For 8 elemental crystals, the Debye temperature, longitudinal speed of sound and estimated Vickers hardness have been calculated with GFN1-xTB, using tblite. The results are collected in the table below.

\begin{tabular}{lrrr}
\hline
crystal & elastic Debye temperature (K) & longitudinal speed of sound (km/s) & estimated Vickers hardness (GPa) \\
\hline
Ge (P4\_32\_12) & 312 & 4.521 & 5.79 \\
C (I4/mmm) & 2040 & 17.695 & 64.89 \\
Ge (I4/mmm) & 269 & 4.619 & 4.04 \\
Ge (Cmcm) & 265 & 4.533 & 3.88 \\
C (P6\_3/mmc) & 2206 & 18.425 & 77.52 \\
Ge (Ia-3) & 294 & 4.495 & 5.09 \\
C (diamond) & 2195 & 18.360 & 76.75 \\
Ge (R-3) & 295 & 4.420 & 5.13 \\
\hline
\end{tabular}

In this table, estimated Vickers hardness and Debye temperature place the crystals in an identical order. The highest estimated Vickers hardness in the table belongs to C (P6_3/mmc) (77.52 GPa), the lowest to Ge (Cmcm) (3.88 GPa).